The table lists the effective hole mass, band gap and density of 11 crystals that contain sulfur, calculated with PBEsol in GPAW.

| crystal | structure | hole mass (mₑ) | band gap (eV) | density (g/cm³) |
|---|---|---|---|---|
| ZnPbS2 | Cm | 0.4 | 0.948 | 5.8 |
| Cd4SeS3 | P-43m | 0.2 | 0.823 | 5.1 |
| RbMnCuS2 | I-4m2 | 1.1 | 1.210 | 4.4 |
| Zn4TeSe2S | Cm | 0.3 | 0.870 | 5.3 |
| NaSrLiGeS4 | I-4 | 1.2 | 2.316 | 3.0 |
| LiInS2 | I-42d | 0.6 | 2.165 | 3.4 |
| ZnAg2SiS4 | I-4 | 0.9 | 1.542 | 4.5 |
| Li2MnSnS4 | Pc | 0.8 | 0.883 | 3.0 |
| Al2Ag2Se3S | C2 | 0.4 | 1.278 | 4.8 |
| Mg5HgS6 | P3m1 | 0.5 | 1.409 | 3.1 |
| Cd4Te3S | Pmm2 | 0.1 | 0.463 | 5.7 |

Crystals with a higher density mostly have a smaller effective hole mass. ZnAg2SiS4 and Mg5HgS6 go against this tendency: ZnAg2SiS4 has the higher density (4.5 g/cm³ against 3.1 g/cm³), yet its effective hole mass is larger (0.9 mₑ against 0.5 mₑ).